Using VASP 6.6.1 with PBEsol, I calculated the density, entropy at 298 K and transverse speed of sound of 12 crystals of space group Fm-3m that contain tungsten, as listed below.

| crystal | density (g/cm³) | entropy at 298 K (J/(K·mol of atoms)) | transverse speed of sound (km/s) |
|---|---|---|---|
| Ba2ZnWO6 | 7.776 | 24.75 | 2.84 |
| Cr3W | 11.415 | 25.22 | 3.37 |
| V3W | 10.260 | 28.89 | 2.37 |
| WMo3 | 12.684 | 29.64 | 3.26 |
| VW3 | 16.661 | 29.73 | 2.78 |
| CrW3 | 17.068 | 30.57 | 2.90 |
| NbW3 | 16.660 | 31.30 | 2.80 |
| W3Mo | 17.209 | 31.79 | 2.95 |
| TaW3 | 18.896 | 32.81 | 2.64 |
| Nb3W | 11.370 | 33.05 | 2.05 |
| Ta3W | 17.671 | 37.85 | 2.08 |
| KW3 | 14.149 | 41.52 | 2.00 |

- Cr3W had the highest transverse speed of sound in the table (3.37 km/s), and KW3 had the lowest transverse speed of sound (2.00 km/s).
- There was a general tendency for a higher entropy at 298 K to go with a lower transverse speed of sound.
- W3Mo and V3W did not fit this. The entropy at 298 K of W3Mo was higher (31.79 J/(K·mol of atoms) against 28.89 J/(K·mol of atoms)), but its transverse speed of sound was higher, 2.95 km/s against 2.37 km/s.